Films with (10-10) faces: net spin moment per atom, work function and density of states near the Fermi level

The numbers below are calculated, not measured. They give net spin moment per atom, work function and density of states near the Fermi level for 8 films with (10-10) faces, from PBE runs in VASP. The structures were relaxed with PBEsol before these calculations.

| crystal | crystal structure | film | net moment per atom (μB) | work function (eV) | DOS within 0.2 eV of the Fermi level (states/eV per atom) |
|---|---|---|---|---|---|
| CoSn(10-10) | P6/mmm | 6.0 Å | 0.203 | 4.3 | 1.05 |
| Mn3CrTe4(10-10) | P-3m1 | 3.6 Å | 1.963 | 4.4 | 0.75 |
| TaCrC2(10-10) | R-3m | 5.3 Å | 0.058 | 4.4 | 0.50 |
| CrTe(10-10) | NiAs type | 7.0 Å | 1.950 | 4.4 | 0.45 |
| FeNi(10-10) | R-3m | 5.7 Å | 1.736 | 4.6 | 1.13 |
| CrPdSb2(10-10) | – | 7 Å, Sb at the surface | 0.761 | 4.7 | 0.54 |
| Co(10-10) | hcp | 12.8 Å | 1.644 | 4.7 | 0.89 |
| CrPdSbAs(10-10) | – | 7 Å, As at the surface | 0.688 | 4.8 | 0.54 |

- CrTe(10-10) has the lowest density of states near the Fermi level here, 0.45 states/eV per atom. At the other end is FeNi(10-10), with 1.13 states/eV per atom.
- I looked for a relation between net spin moment per atom and density of states near the Fermi level. In this table there isn't a clear one.
- Group the crystals by whether they contain chromium. The 5 that do have a mean density of states near the Fermi level of 0.56 states/eV per atom. The others come to 1.02 states/eV per atom.
- Mn3CrTe4(10-10) and CrTe(10-10) are close in net spin moment per atom (1.963 μB, 1.950 μB) but not in density of states near the Fermi level (0.75 states/eV per atom, 0.45 states/eV per atom).